Calculated net spin moment per atom, band gap on the k-point mesh and volume per atom of crystals of four elements

This table collects calculated net spin moment per atom, band gap on the k-point mesh and volume per atom for 8 crystals of four elements. The calculations were carried out in VASP 6.6.1 with PBE+U. A gap below 0.1 eV counts as zero.

```
crystal     structure  net moment per atom (μB)  gap on the k-point mesh (eV)  volume per atom (Å³)
MgMnSi2O6        C2/c                     0.000                          3.35                  11.8
Na3TaMn2O6       Fddd                     0.000                          3.01                  11.9
CaAlFeO4         Ccc2                     0.000                          2.74                  15.1
NbMn2SbO6        Cmcm                     0.000                          2.08                  16.0
Rb4FeGe2O7        P-1                     0.286                          2.04                  21.1
Ca2Al2FeO6         P1                     0.347                          0.00                  12.9
K2NaMnF6       I4/mmm                     0.400                          1.68                  15.2
K2Co2Si2O7      P-31m                     0.462                          0.13                  11.7
```

Averaged over the 4 crystals that contain manganese, the net spin moment per atom is 0.100 μB, compared with 0.274 μB for the rest. Broadly speaking, the band gap on the k-point mesh falls as the net spin moment per atom rises, though there are some exceptions. K2NaMnF6 and Ca2Al2FeO6 are a case where the tendency fails, since K2NaMnF6 has the larger net spin moment per atom (0.400 μB compared with 0.347 μB) but a band gap on the k-point mesh that is larger (1.68 eV compared with 0.00 eV). The calculations say nothing about whether all these crystals can be made, and a number of them exist only on paper.